### Table of longitudinal speed of sound, elastic constant C13, shear modulus and Debye temperature for crystals of space group P-31m

For 17 crystals of space group P-31m, the table gives the longitudinal speed of sound, elastic constant C13, shear modulus and Debye temperature as calculated with PET-OMat-S in UPET.

```json
[
  {"crystal": "Ti2N", "longitudinal speed of sound (km/s)": 8.136, "C13 (GPa)": 112.6, "shear modulus (GPa)": 104, "elastic Debye temperature (K)": 657},
  {"crystal": "CaIr2O6", "longitudinal speed of sound (km/s)": 4.568, "C13 (GPa)": 59.9, "shear modulus (GPa)": 42, "elastic Debye temperature (K)": 339},
  {"crystal": "SrAs2O6", "longitudinal speed of sound (km/s)": 6.234, "C13 (GPa)": 48.7, "shear modulus (GPa)": 56, "elastic Debye temperature (K)": 485},
  {"crystal": "Al2MoO6", "longitudinal speed of sound (km/s)": 9.613, "C13 (GPa)": 139.8, "shear modulus (GPa)": 159, "elastic Debye temperature (K)": 898},
  {"crystal": "La2MoO6", "longitudinal speed of sound (km/s)": 5.817, "C13 (GPa)": 99.7, "shear modulus (GPa)": 41, "elastic Debye temperature (K)": 364},
  {"crystal": "FeCo8Ni3", "longitudinal speed of sound (km/s)": 5.599, "C13 (GPa)": 68.0, "shear modulus (GPa)": 93, "elastic Debye temperature (K)": 480},
  {"crystal": "SrPt2O6", "longitudinal speed of sound (km/s)": 4.316, "C13 (GPa)": 60.8, "shear modulus (GPa)": 34, "elastic Debye temperature (K)": 296},
  {"crystal": "CdP2O6", "longitudinal speed of sound (km/s)": 7.281, "C13 (GPa)": 67.5, "shear modulus (GPa)": 78, "elastic Debye temperature (K)": 611},
  {"crystal": "PbAs2O6", "longitudinal speed of sound (km/s)": 5.462, "C13 (GPa)": 56.6, "shear modulus (GPa)": 55, "elastic Debye temperature (K)": 416},
  {"crystal": "Tl2MoO6", "longitudinal speed of sound (km/s)": 5.099, "C13 (GPa)": 101.9, "shear modulus (GPa)": 54, "elastic Debye temperature (K)": 360},
  {"crystal": "Fe2Ir7", "longitudinal speed of sound (km/s)": 4.260, "C13 (GPa)": -13.9, "shear modulus (GPa)": 171, "elastic Debye temperature (K)": 400},
  {"crystal": "CdPb2Cl6", "longitudinal speed of sound (km/s)": 3.213, "C13 (GPa)": 26.0, "shear modulus (GPa)": 11, "elastic Debye temperature (K)": 166},
  {"crystal": "CaRh2O6", "longitudinal speed of sound (km/s)": 5.486, "C13 (GPa)": 55.8, "shear modulus (GPa)": 42, "elastic Debye temperature (K)": 416},
  {"crystal": "Ni2Cu7", "longitudinal speed of sound (km/s)": 5.145, "C13 (GPa)": 95.7, "shear modulus (GPa)": 61, "elastic Debye temperature (K)": 385},
  {"crystal": "CaCo2O6", "longitudinal speed of sound (km/s)": 6.178, "C13 (GPa)": 63.2, "shear modulus (GPa)": 41, "elastic Debye temperature (K)": 470},
  {"crystal": "SrNi2O6", "longitudinal speed of sound (km/s)": 5.589, "C13 (GPa)": 69.9, "shear modulus (GPa)": 34, "elastic Debye temperature (K)": 400},
  {"crystal": "MnAs2O6", "longitudinal speed of sound (km/s)": 6.558, "C13 (GPa)": 57.0, "shear modulus (GPa)": 65, "elastic Debye temperature (K)": 536}
]
```

The longitudinal speed of sound ranges from 3.213 km/s for CdPb2Cl6 to 9.613 km/s for Al2MoO6. On the whole, the longitudinal speed of sound is higher where the Debye temperature is higher. Compare PbAs2O6 with La2MoO6. The Debye temperature of PbAs2O6 is higher (416 K against 364 K), while its longitudinal speed of sound is lower (5.462 km/s against 5.817 km/s). For CaCo2O6 6.178 km/s, CaRh2O6 5.486 km/s, CaIr2O6 4.568 km/s, where a single element moves down its group, the longitudinal speed of sound falls every time.